Crystals of space group Pmm2 that contain phosphorus: band gaps

Below are 8 crystals of space group Pmm2 that contain phosphorus. We calculated their band gaps with r2SCAN+rVV10, using VASP. We did not relax the structures with the same method. The relaxation was done before, with PBE. The column with mean atomic mass is not a result of the calculations. It follows directly from the formula.

| crystal | mean atomic mass (u) | band gap (eV) |
|---|---|---|
| AlIn3P4 | 62 | 1.402 |
| AlIn3Sb2P2 | 85 | 0.190 |
| Al6SbP5 | 37 | 0.704 |
| Al6AsP5 | 33 | 1.636 |
| AlInSbP | 74 | 0.486 |
| InBSbP | 70 | 0.000 |
| GaInAsP | 73 | 0.474 |
| TaNbP2 | 84 | 0.000 |

Take the 5 crystals that contain aluminium. On average, their band gap is 0.884 eV. The other crystals average 0.158 eV. Crystals with a larger band gap tend to have a lower mean atomic mass. Not all crystals follow it. AlInSbP has a larger band gap than InBSbP, 0.486 eV versus 0.000 eV. Its mean atomic mass, however, is higher: 74 u versus 70 u.